### Band gap and mean nearest-neighbour distance computed for a set of crystals of space group Imm2 that contain oxygen

What follows are 15 crystals of space group Imm2 that contain oxygen with their band gap and mean nearest-neighbour distance. Every value comes from our own PBE calculations in SIESTA.

| crystal | band gap (eV) | mean nearest-neighbour distance (Å) |
|---|---|---|
| NaNO2 | 2.40 | 1.5951 |
| ZrTi2GeO8 | 1.32 | 1.9607 |
| TiTa2VO8 | 0.00 | 1.9903 |
| ZrTi2NbO8 | 0.00 | 1.9931 |
| MgZn4O5 | 1.19 | 1.9939 |
| Mg2Zn3O5 | 1.52 | 1.9974 |
| TiTa2MoO8 | 0.00 | 2.0053 |
| Zn4CdO5 | 0.49 | 2.0116 |
| Zn4SnO5 | 0.17 | 2.0337 |
| BaSrTi2O6 | 2.09 | 2.0688 |
| K2TaNbO6 | 1.98 | 2.1087 |
| Sr2ScBiO6 | 1.41 | 2.2087 |
| BaSrHf2O6 | 3.78 | 2.2132 |
| Sr2PtS2O2 | 0.00 | 2.2934 |
| Sr2Ca2Sb2O | 0.97 | 2.7933 |

No crystal in the table has a mean nearest-neighbour distance above that of Sr2Ca2Sb2O (2.7933 Å) or below that of NaNO2 (1.5951 Å). We see no clear connection between the band gap and the mean nearest-neighbour distance in these crystals.